For 14 point defects in crystals that contain lithium, the density of states near the Fermi level and substitution energy listed here were obtained from calculations with PBEsol, carried out in SIESTA.

```
crystal     crystal structure                                                                defect  DOS within 0.4 eV of the Fermi level (states/eV per atom)  substitution energy (eV)
SrLi2             cubic Laves                                            La-doped, cell of 48 atoms                                                       0.83                     0.625
LiCdPt6                P4/mmm                                            Ag-doped, cell of 32 atoms                                                       0.71                     0.797
CaLi2             cubic Laves                                            Na-doped, cell of 24 atoms                                                       0.70                     0.200
LiFeAs                 P4/nmm                                            Ni-doped, cell of 24 atoms                                                       0.66                     0.911
LiCo2O4                  Imma                                            Cu-doped, cell of 28 atoms                                                       0.66                     2.290
Li4La2InTl               R-3m                                            Zn-doped, cell of 32 atoms                                                       0.44                     1.442
Li11Mg                  P-6m2                                            Cu-doped, cell of 48 atoms                                                       0.43                     0.661
Li6ZnCd                  R-3m                                            Au-doped, cell of 32 atoms                                                       0.40                    −1.312
LiMg7                   P-6m2  Zn-doped, +0.5% biaxial strain in the (0001) plane, cell of 24 atoms                                                       0.37                     0.177
LiTiO2                   R-3m                                            Zn-doped, cell of 28 atoms                                                       0.35                     2.980
LiGa2Pd               Heusler                                            Co-doped, cell of 32 atoms                                                       0.27                     0.885
LiInO                    Cmmm   Mg-doped, −0.8% biaxial strain in the (110) plane, cell of 24 atoms                                                       0.17                    −1.165
LiC6                   P6/mmm    Mg-doped, −3% biaxial strain in the (0001) plane, cell of 42 atoms                                                       0.16                     2.110
Li2ZnGe                 F-43m                                            Cu-doped, cell of 32 atoms                                                       0.07                    −0.389
```

The values of substitution energy lie between −1.312 eV, found for Au-doped Li6ZnCd, and 2.980 eV, found for Zn-doped LiTiO2. Within this set of crystals, the substitution energy shows no evident dependence on the density of states near the Fermi level.

Only neutral defects are treated, and the pure elements serve as the reservoirs with which atoms are exchanged.